Table of distance to the site's neighbours, substitution energy and change in volume per atom for antimony-doped crystals that contain selenium

For 8 antimony-doped crystals that contain selenium, distance to the site's neighbours, substitution energy and change in volume per atom were calculated with PBE+D3(BJ) in VASP 6.6.1 and are tabulated below.

```
crystal     crystal structure                      defect  mean distance to neighbours (Å)  substitution energy (eV)  change in volume (%)
W3MoTe2Se6               Pmm2  Sb-doped, cell of 24 atoms                             2.77                      1.21                  -0.6
HfSn2SeS5                P3m1  Sb-doped, cell of 36 atoms                             2.97                      1.42                   0.6
WMoSe2S2                   Pm  Sb-doped, cell of 24 atoms                             2.74                      1.91                   0.7
PtTeSe                   P3m1  Sb-doped, cell of 27 atoms                             2.66                     -0.14                  -0.1
ZrHfTiSe6                P3m1  Sb-doped, cell of 36 atoms                             2.73                      4.11                   1.4
Bi4Se3                   R-3m  Sb-doped, cell of 28 atoms                             2.94                      0.35                  -0.6
Mo2Te2SeS                P3m1  Sb-doped, cell of 24 atoms                             2.78                      0.80                  -0.6
GaInSe2                   R3m  Sb-doped, cell of 28 atoms                             2.76                      1.91                   0.6
```

Averaged over the 3 crystals that contain tellurium, the change in volume per atom is -0.4 %. For the rest it is 0.5 %. Crystals whose change in volume per atom is larger tend to have a higher substitution energy as well. One case against the tendency is Sb-doped PtTeSe versus Sb-doped W3MoTe2Se6: change in volume per atom -0.1 % against -0.6 %, but substitution energy -0.14 eV against 1.21 eV, so the substitution energy of Sb-doped PtTeSe is lower.